The table below lists the maximum atomic spin moment and density of states near the Fermi level of 17 crystals that contain palladium, all calculated with PBE in GPAW. The structures come from an earlier relaxation with PBEsol.

| crystal | structure | max. spin moment of an atom (μB) | DOS within 0.2 eV of the Fermi level (states/eV per atom) |
|---|---|---|---|
| Co6Pd | C2/m | 1.759 | 1.028 |
| PdRuSi | P-62m | 0.077 | 0.963 |
| Mn3PdN | Pm-3m | 2.731 | 0.830 |
| Co2Pd | Immm | 1.799 | 1.103 |
| In2Co3Pd3Bi2 | Pmm2 | 1.317 | 0.740 |
| Ni6PdPt | P4/mmm | 0.779 | 1.544 |
| BaMnPd2 | P4/mmm | 3.887 | 0.481 |
| Fe2Pd | Immm | 2.733 | 0.896 |
| MnFePd6 | P4/mmm | 3.726 | 0.692 |
| Co4NiPd3 | Amm2 | 1.859 | 1.002 |
| FeCoNiPd | Pmmm | 2.846 | 0.687 |
| FeCoPd2 | Heusler | 3.025 | 1.470 |
| Mn2FePd3 | Pmmm | 3.643 | 0.706 |
| NiPd2Pt | Pmm2 | 0.866 | 1.570 |
| FeCoPd | Pmm2 | 2.917 | 0.690 |
| Fe2CoPd | P4/mmm | 2.792 | 0.714 |
| FeCo2Pd | P-6m2 | 2.456 | 1.087 |

NiPd2Pt has the highest density of states near the Fermi level in the table, 1.570 states/eV per atom, while BaMnPd2 has the lowest, 0.481 states/eV per atom. Where the maximum atomic spin moment is larger, the density of states near the Fermi level tends to be lower.

The trend does not hold for FeCoPd2 and In2Co3Pd3Bi2. The maximum atomic spin moment of FeCoPd2 (3.025 μB) exceeds that of In2Co3Pd3Bi2 (1.317 μB), while the density of states near the Fermi level of FeCoPd2 (1.470 states/eV per atom) is higher than the 0.740 states/eV per atom of In2Co3Pd3Bi2. Another exception involves Co2Pd and PdRuSi. The maximum atomic spin moment of Co2Pd is larger, at 1.799 μB compared with 0.077 μB, but its density of states near the Fermi level is higher: 1.103 states/eV per atom versus 0.963 states/eV per atom. Split the table in two: 4 crystals contain manganese and average a density of states near the Fermi level of 0.677 states/eV per atom, and the remaining ones average 1.038 states/eV per atom.